For 11 crystals of space group R-3m, the table gives the birefringence and electronic permittivity. The calculations used PBEsol as implemented in VASP.

```
crystal   birefringence, extraordinary less ordinary index  electronic relative permittivity
HfZnN2                                               -0.32                               9.2
AgBiO2                                               -0.31                               6.7
LiLuO2                                               -0.23                               4.0
AlAgO2                                               -0.17                               6.0
LaCuO2                                               -0.12                               4.9
RbLuO2                                               -0.11                               3.9
SrCaO2                                                0.00                               3.9
CsKCl2                                                0.00                               2.5
Ca3P2O8                                               0.02                               3.3
Ba3Ta2O8                                              0.04                               3.8
Li7AgO4                                               0.05                               3.6
```

- HfZnN2 has the highest electronic permittivity, at 9.2, and CsKCl2 the lowest, at 2.5.
- There is a tendency for the electronic permittivity to decrease as the birefringence increases.
- The tendency does not hold for Ba3Ta2O8 and CsKCl2. Although the birefringence of Ba3Ta2O8 is higher (0.04 against 0.00), its electronic permittivity is higher (3.8 against 2.5).